Calculations with SevenNet-l3i5 in SevenNet 0.13.0 were carried out for 16 crystals that contain zinc, and the resulting formation energy, mean nearest-neighbour distance and shear modulus are collected below.

| crystal | structure | formation energy (eV/atom) | mean nearest-neighbour distance (Å) | shear modulus (GPa) |
|---|---|---|---|---|
| ZnCd4HgTe3Se3 | Cm | −0.47 | 2.698 | 12.4 |
| Sr4MgZnN4 | Cmmm | −0.55 | 2.192 | 29.6 |
| ZnCd5Se5S | Pm | −0.63 | 2.598 | 15.2 |
| Zn6TeS5 | P3m1 | −0.72 | 2.375 | 21.7 |
| Zn7Se5S2 | R3m | −0.74 | 2.433 | 23.4 |
| MgZn2CdS4 | Amm2 | −0.87 | 2.396 | 16.0 |
| MgZn7S8 | Pm | −0.88 | 2.365 | 27.3 |
| Rb2ZnPtCl6 | P-3m1 | −1.27 | 2.705 | 4.6 |
| ZnCdSnO4 | Imma | −1.29 | 2.062 | 35.2 |
| ZnO | P6_3mc | −1.44 | 2.004 | 39.4 |
| Mg2ZnSnO4 | Cmmm | −1.70 | 2.212 | 33.7 |
| Zn3AlGa2In3O12 | Cm | −1.77 | 1.986 | 56.3 |
| Zn4SiGeO8 | I-4 | −1.79 | 1.793 | 41.8 |
| Mg3Zn2CdO6 | P3m1 | −1.94 | 2.016 | 36.0 |
| ZrZn2GeO6 | R3 | −2.00 | 1.964 | 75.6 |
| MgZn3F8 | Immm | −2.66 | 2.035 | 36.5 |

A higher formation energy mostly goes with a lower shear modulus. The tendency does not hold for Sr4MgZnN4 compared with Rb2ZnPtCl6. With formation energy values of −0.55 eV/atom and −1.27 eV/atom, their shear moduli are 29.6 GPa and 4.6 GPa, so the shear modulus of Sr4MgZnN4 is higher. Rb2ZnPtCl6 and ZnCdSnO4 have nearly the same formation energy (−1.27 eV/atom and −1.29 eV/atom) but clearly different values of the shear modulus (4.6 GPa and 35.2 GPa).